### Band gap and effective hole mass of crystals that contain magnesium

The table below collects the band gap and effective hole mass for 14 crystals that contain magnesium, computed with PBE in VASP 6.6.1. For the structures, we used ones already relaxed with PBEsol, a separate method from the one used here.

<table>
<tr><th>crystal</th><th>band gap (eV)</th><th>hole mass (mₑ)</th></tr>
<tr><td>Mg2Ag4SiGeTe8 (C2)</td><td>0.423</td><td>0.178</td></tr>
<tr><td>MgZnCd2O4 (Amm2)</td><td>0.456</td><td>0.307</td></tr>
<tr><td>BaCaMg4P4 (P2/m)</td><td>1.224</td><td>0.358</td></tr>
<tr><td>MgZn4S5 (I-4)</td><td>2.458</td><td>0.428</td></tr>
<tr><td>Sr2MgB2Se6 (C2/m)</td><td>1.024</td><td>0.513</td></tr>
<tr><td>Mg8SeS7 (P3m1)</td><td>2.803</td><td>0.730</td></tr>
<tr><td>Mg6SnO7 (R-3m)</td><td>0.490</td><td>1.376</td></tr>
<tr><td>MgZnGeO3 (P3m1)</td><td>0.611</td><td>1.540</td></tr>
<tr><td>Mg5Zn2O7 (C2/m)</td><td>2.752</td><td>1.587</td></tr>
<tr><td>Mg2SiGeN4 (Pc)</td><td>3.473</td><td>1.679</td></tr>
<tr><td>MgPbF4 (P4/mmm)</td><td>3.757</td><td>1.911</td></tr>
<tr><td>MgTiTa2O8 (P2)</td><td>2.816</td><td>2.031</td></tr>
<tr><td>MgCdF4 (P4/mmm)</td><td>3.947</td><td>2.050</td></tr>
<tr><td>MgZnGa4O8 (F-43m)</td><td>2.906</td><td>2.529</td></tr>
</table>

Broadly, crystals with a larger effective hole mass also have a larger band gap, though not every pair follows this. Not every pair fits. With 1.376 mₑ, Mg6SnO7 has a larger effective hole mass than BaCaMg4P4 (0.358 mₑ), and still its band gap of 0.490 eV is smaller than that of BaCaMg4P4, 1.224 eV. If we look down the band gap column, MgCdF4 has the largest band gap, 3.947 eV, while Mg2Ag4SiGeTe8 has the smallest band gap, 0.423 eV. Calculated with PBE, band gaps usually fall short of the measured ones.